The values of linear thermal expansion coefficient at 300 K, bulk modulus and elastic constant C33 below were calculated, not measured. They cover 9 crystals of three elements and were obtained with PET-OMAD-S in UPET.

| crystal | structure | linear thermal expansion at 300 K (×10⁻⁶/K) | bulk modulus (GPa) | C33 (GPa) |
|---|---|---|---|---|
| ZrTiO4 | I4_1/amd | 3.19 | 194.30 | 356.4 |
| HfSiSe | P4/nmm | 9.58 | 115.03 | 148.2 |
| CaZn2P2 | P-3m1 | 11.55 | 71.96 | 113.3 |
| NaYSe2 | R-3m | 25.42 | 38.35 | 57.5 |
| In2BP3 | I-4m2 | 4.88 | 85.19 | 151.4 |
| BaZn2P2 | I4/mmm | 17.83 | 58.68 | 92.5 |
| BaAgBi | P6_3/mmc | 23.50 | 35.73 | 38.6 |
| CoPtO2 | R-3m | 5.12 | 257.91 | 654.7 |
| AlAgO2 | P6_3/mmc | 7.62 | 165.02 | 480.4 |

Sorting by the elastic constant C33 roughly sorts the crystals by the bulk modulus as well, in the same direction. In2BP3 and HfSiSe go against the tendency. The elastic constant C33 is higher for In2BP3, at 151.4 GPa against 148.2 GPa. Its bulk modulus is still lower, at 85.19 GPa against 115.03 GPa. For the 3 crystals that contain oxygen, the mean bulk modulus is 205.74 GPa. For the rest it is 67.49 GPa.